Calculations with PBE in Quantum ESPRESSO provided the density and mean nearest-neighbour distance of 14 crystals that contain silver, which are listed in the table below.

| crystal | density (g/cm³) | mean nearest-neighbour distance (Å) |
|---|---|---|
| Na2LiAg2F5 (Imm2) | 4.5 | 2.28 |
| KAg3Se2 (C2/m) | 5.8 | 2.77 |
| MgAgSb (P4/nmm) | 6.2 | 2.93 |
| CuAgF2 (P4/mmm) | 6.2 | 2.37 |
| Ag3I2Br (P-6m2) | 6.4 | 3.02 |
| AgNbO3 (R3c) | 6.6 | 2.00 |
| LiAg5F6 (P-3m1) | 6.6 | 2.40 |
| InAgSe2 (P4/mmm) | 6.9 | 2.81 |
| Ca2Ag7 (Cmcm) | 7.3 | 2.90 |
| AgBiSe2 (P4/mmm) | 7.8 | 2.88 |
| YAg3B (Pm-3m) | 7.8 | 2.43 |
| TaAgO3 (R3c) | 9.0 | 2.09 |
| AlAgPt2Mo12 (P2/m) | 11.1 | 2.55 |
| AgIr (P4/mmm) | 15.5 | 2.70 |

Among these crystals, AgIr has the highest density, at 15.5 g/cm³, and Na2LiAg2F5 the lowest, at 4.5 g/cm³. Within this set, the density does not follow the mean nearest-neighbour distance in any clear way. Of the crystals in the table, 3 contain fluorine. Their mean density is 5.8 g/cm³, against 8.2 g/cm³ for the others.